For 9 films that contain oxygen, I calculated the surface energy and mean nearest-neighbour distance with rigid-ion Morse in LAMMPS. The results are in the table below.

```
crystal      crystal structure    film  surface energy (J/m²)  mean nearest-neighbour distance (Å)
BaO(110)             rock salt   6.0 Å                   1.00                               2.7190
ZrO2(001)                 Pnma   4.8 Å                   0.93                               2.0450
SnO2(100)             P4_2/mnm   9.5 Å                   2.20                               2.0011
Li2O(111)         antifluorite  13.4 Å                   0.65                               1.9966
ZrTiO4(010)           P2_12_12  12.8 Å                   1.93                               1.9421
ZnO(110)           zinc blende   8.2 Å                   1.29                               1.9242
TiO2(010)                 Pbca   9.3 Å                   2.01                               1.8444
GeO2(001)               rutile   8.7 Å                   2.47                               1.7820
Al2O3(0001)               R-3c   8.6 Å                   2.74                               1.7508
```

The mean nearest-neighbour distance and the surface energy tend to move in opposite directions: crystals with a larger mean nearest-neighbour distance mostly show a lower surface energy. For SnO2(100) and ZnO(110) the tendency is reversed. The mean nearest-neighbour distance is 2.0011 Å for SnO2(100) and 1.9242 Å for ZnO(110), while the surface energy is 2.20 J/m² and 1.29 J/m², so that the surface energy of SnO2(100) is higher despite its larger mean nearest-neighbour distance. Another exception is BaO(110), whose mean nearest-neighbour distance of 2.7190 Å is larger than that of Li2O(111) (1.9966 Å), while its surface energy (1.00 J/m²) is nonetheless higher than the value for Li2O(111) (0.65 J/m²). Although the mean nearest-neighbour distance of SnO2(100) and that of Li2O(111) are almost equal, at 2.0011 Å and 1.9966 Å, their surface energy differs clearly: 2.20 J/m² against 0.65 J/m².